For 14 crystals of space group Amm2, the longitudinal speed of sound and Poisson's ratio were calculated with MACE-MPA-0 using MACE 0.3.16. The results are tabulated below. Unlike the other columns, the mean atomic mass came from the formula rather than from the calculations.

```
crystal         longitudinal speed of sound (km/s)  Poisson's ratio  mean atomic mass (u)
V3CN2                                         7.99             0.36                 32.14
Mn3CuAu2Sn2                                   3.29             0.36                107.47
Al2In4B2Sb3As5                                3.97             0.34                 79.67
Al2In4B2Sb7As                                 3.83             0.33                 91.38
Ta3CoPd2Ge3                                   4.80             0.33                114.72
Fe2CoMo3B3                                    7.10             0.32                 54.54
Al2In6SbAs7                                   4.09             0.32                 86.82
ZrHfCo4SiGe3                                  5.56             0.31                 75.14
Ga2In2Sb3P                                    3.81             0.31                 95.67
SrHf2PbS6                                     3.87             0.29                 84.42
Li8ZrSnO8                                     6.31             0.28                 21.86
Al3CoRhRu                                     6.95             0.24                 57.31
CaZrSi2                                       6.35             0.21                 46.87
VMnB2                                         8.65             0.20                 31.88
```

VMnB2 had the highest longitudinal speed of sound, at 8.65 km/s, and Mn3CuAu2Sn2 the lowest, at 3.29 km/s. Crystals with a higher mean atomic mass mostly had a lower longitudinal speed of sound. An exception appeared between Ta3CoPd2Ge3 and Al2In4B2Sb7As. The mean atomic mass was 114.72 u for Ta3CoPd2Ge3 and 91.38 u for Al2In4B2Sb7As, but the longitudinal speed of sound was 4.80 km/s and 3.83 km/s, so the longitudinal speed of sound of Ta3CoPd2Ge3 was higher. A further departure was recorded for Fe2CoMo3B3 relative to Li8ZrSnO8. Its mean atomic mass was higher (54.54 u against 21.86 u), and its longitudinal speed of sound was nevertheless higher (7.10 km/s against 6.31 km/s). Averaged over the 4 crystals that contain indium, the longitudinal speed of sound was 3.92 km/s, against 6.09 km/s for the rest.